For 10 crystals of space group Amm2, the longitudinal speed of sound and minimum optical phonon frequency were calculated with PET-OMAD-S, using UPET. The results are given in the table below.

| crystal | longitudinal speed of sound (km/s) | min. optical phonon at Γ (cm⁻¹) |
|---|---|---|
| Mg3ZnTeSe2S | 4.30 | 36.1 |
| Sr3Ca3Au2Hg2 | 2.78 | 41.6 |
| Cu5AuSn2 | 3.81 | 61.2 |
| La2InSi | 3.82 | 74.2 |
| La2ZnSi | 4.13 | 90.6 |
| HfSi3C4 | 7.43 | 121.1 |
| Ta2Si3Ge | 5.64 | 125.8 |
| TaW2CN2 | 6.19 | 126.2 |
| ZrSi3C4 | 8.61 | 136.8 |
| TiSi3C4 | 9.94 | 175.1 |

The highest minimum optical phonon frequency in the table belongs to TiSi3C4, at 175.1 cm⁻¹, and the lowest to Mg3ZnTeSe2S, at 36.1 cm⁻¹. On the whole, a higher minimum optical phonon frequency goes together with a higher longitudinal speed of sound in this table. One exception concerns Cu5AuSn2 and Mg3ZnTeSe2S. The minimum optical phonon frequency is higher for Cu5AuSn2 (61.2 cm⁻¹) than for Mg3ZnTeSe2S (36.1 cm⁻¹), while the longitudinal speed of sound of Cu5AuSn2, at 3.81 km/s, is lower than that of Mg3ZnTeSe2S, at 4.30 km/s. Separating the 4 crystals that contain carbon from the rest gives a mean minimum optical phonon frequency of 139.8 cm⁻¹ for the former and 71.6 cm⁻¹ for the latter.